Calculated maximum gap near the Fermi level, change in volume per atom and distance to the site's neighbours of point defects in crystals that contain fluorine

In the table, calculated values of the maximum gap near the Fermi level, change in volume per atom and distance to the site's neighbours are given for 8 point defects in crystals that contain fluorine. The calculations were performed with GPAW at the PBE level.

| crystal | crystal structure | defect | max. gap near the Fermi level (eV) | change in volume (%) | mean distance to neighbours (Å) |
|---|---|---|---|---|---|
| CsHF2 | I4/mcm | Rb-doped, cell of 32 atoms | 6.531 | -1.892 | 3.04 |
| Rb2NaYF6 | Fm-3m | Sc-doped, cell of 40 atoms | 6.592 | -1.885 | 2.04 |
| BePdF6 | R-3 | Pt-doped, cell of 32 atoms | 1.143 | 0.332 | 1.96 |
| CsCdF3 | cubic perovskite | 16.7% O | 2.599 | 0.591 | 2.24 |
| CdF2 | fluorite | In-doped, cell of 24 atoms | 2.630 | 0.951 | 2.27 |
| NaBiCl2F2 | P4mm | Se-doped, cell of 24 atoms | 1.675 | 1.365 | 3.15 |
| Mg3ZnF8 | Pmmm | Ag-doped, cell of 36 atoms | 3.579 | 2.699 | 2.21 |
| NaF | rock salt | Cd-doped, cell of 32 atoms | 4.125 | 3.584 | 2.49 |

No clear relation between the change in volume per atom and the distance to the site's neighbours is apparent in this table. The change in volume per atom of Rb-doped CsHF2, -1.892 %, is close to that of Sc-doped Rb2NaYF6, -1.885 %. The distance to the site's neighbours, however, is 3.04 Å for Rb-doped CsHF2 and 2.04 Å for Sc-doped Rb2NaYF6. The distance to the site's neighbours ranges from 1.96 Å for Pt-doped BePdF6 to 3.15 Å for Se-doped NaBiCl2F2.